The table lists the band gap, mean nearest-neighbour distance and surface energy of 8 films with (11-20) faces, calculated with PBE in Quantum ESPRESSO.

| crystal | crystal structure | film | band gap (eV) | mean nearest-neighbour distance (Å) | surface energy (J/m²) |
|---|---|---|---|---|---|
| CdS(11-20) | NiAs type | 11.5 Å | 1.403 | 2.64 | 0.26 |
| ScAlGaN3(11-20) | P3m1 | 4.6 Å | 0.446 | 1.98 | 2.48 |
| ZnCdTe2(11-20) | R3m | 6.8 Å | 1.557 | 2.69 | 0.22 |
| HfSiC2(11-20) | R3m | 9.9 Å | 0.777 | 1.94 | 1.30 |
| Al2PN(11-20) | R3m | 6.9 Å | 1.363 | 1.98 | 0.47 |
| HfTaO4(11-20) | R-3m | 7.1 Å | 0.000 | 2.01 | 0.94 |
| Nb2C(11-20) | CdI2 type | 4.7 Å | 0.000 | 2.10 | 2.94 |
| AlIn4As2P3(11-20) | R3m | 6.3 Å | 0.651 | 2.52 | 0.60 |

There is a tendency for the band gap to be smaller where the surface energy is higher. ScAlGaN3(11-20) and HfTaO4(11-20) go against this tendency. The surface energy of ScAlGaN3(11-20) is higher (2.48 J/m² against 0.94 J/m²), while its band gap is larger: 0.446 eV against 0.000 eV.